# Table of effective electron mass and band gap for crystals that contain arsenic

Below are effective electron mass and band gap for 11 crystals that contain arsenic. Every value comes from mBJ calculations done in VASP. Relaxation of the structures was done separately, with r2SCAN, ahead of these runs.

```
crystal          structure  electron mass (mₑ)  band gap (eV)
Sr3As2O8              R-3m                0.50           6.21
MgAg2HgAs2S6            P1                0.68           2.16
Mg2GeSnAs3P             P1                0.16           1.65
Mg2GeSnAs4             I-4                0.14           1.44
Al8Sb3As2P3             Pm                0.33           1.33
Ga2BSbAs2             P3m1                0.22           1.32
Al3Ga3SbAs5             Cm                0.16           1.31
Al3GaIn2SbAs5           Cm                0.11           1.30
In3As2P             Cmc2_1                0.07           0.93
AlIn3SbAsP2             Cm                0.12           0.90
InAs           zinc blende                0.04           0.55
```

At the top of the range sits MgAg2HgAs2S6, with an effective electron mass of 0.68 mₑ. InAs is at the bottom with 0.04 mₑ. There is a general tendency for a larger effective electron mass to come with a larger band gap.

Compared with Mg2GeSnAs3P, Al8Sb3As2P3 has a larger effective electron mass, 0.33 mₑ against 0.16 mₑ, and nevertheless a smaller band gap, 1.33 eV against 1.65 eV. One more exception: Ga2BSbAs2 has a larger effective electron mass than Mg2GeSnAs4 (0.22 mₑ against 0.14 mₑ), and yet its band gap of 1.32 eV is smaller than Mg2GeSnAs4's 1.44 eV. Among the 4 crystals that contain indium, the mean effective electron mass comes to 0.09 mₑ, while the others have a mean of 0.31 mₑ.